Density of states near the Fermi level, maximum shift of a host atom, outward shift of the neighbours and defect formation energy across nitrogen vacancies in crystals that contain nitrogen

Ran 13 nitrogen vacancies in crystals that contain nitrogen in the unnamed plane-wave code with r2SCAN. The table lists the resulting density of states near the Fermi level, maximum shift of a host atom, outward shift of the neighbours and defect formation energy.

```
crystal,crystal structure,defect,DOS within 0.4 eV of the Fermi level (states/eV per atom),max. shift of a host atom (Å),mean outward shift of neighbours (Å),defect formation energy (eV)
In6PN5,P3m1,"N vacancy (site 4 of 5), cell of 35 atoms",0.12,0.1,-0.06,1.929
MoN,P6_3mc,"N vacancy (site 2 of 2), cell of 47 atoms",0.37,0.1,0.00,2.293
Sc3TiN4,Pm-3m,"N vacancy (next to 6 Sc), cell of 31 atoms",0.21,0.1,0.06,4.410
NbN,WC type,"N vacancy, cell of 53 atoms",0.15,0.0,0.02,2.064
ZrTa2Nb3N6,Cm,"N vacancy (next to 5 Nb and 1 Zr), cell of 35 atoms",0.28,0.0,0.00,2.970
Zr5HfN6,P2/m,"N vacancy (site 4 of 4), cell of 23 atoms",0.32,0.0,0.04,3.474
TaN,WC type,"N vacancy, −2.4% biaxial strain in the (0001) plane, cell of 35 atoms",0.14,0.0,0.01,5.092
ZrTi2N3,I4/mmm,"N vacancy (next to 5 Ti and 1 Zr), cell of 29 atoms",0.43,0.1,0.10,3.263
Ga2AsN,Cm,"N vacancy (site 1 of 4), cell of 31 atoms",0.10,0.8,0.10,1.981
PaN,rock salt,"N vacancy, cell of 31 atoms",0.78,0.0,0.01,1.242
ZrHfTiN3,Imm2,"N vacancy (site 1 of 3), cell of 29 atoms",0.39,0.1,0.05,3.364
TaNbN2,P-6m2,"N vacancy, cell of 47 atoms",0.21,0.0,-0.01,3.110
Ti6CN5,C2/m,"N vacancy (site 3 of 3), cell of 23 atoms",0.38,0.1,0.06,3.137
```

The density of states near the Fermi level of the N vacancy in PaN is the highest here, 0.78 states/eV per atom. That of the N vacancy in Ga2AsN is the lowest, 0.10 states/eV per atom. Checked density of states near the Fermi level against outward shift of the neighbours. No clear relation in this set. Defects: neutral. Energies: atoms exchanged with the pure elements.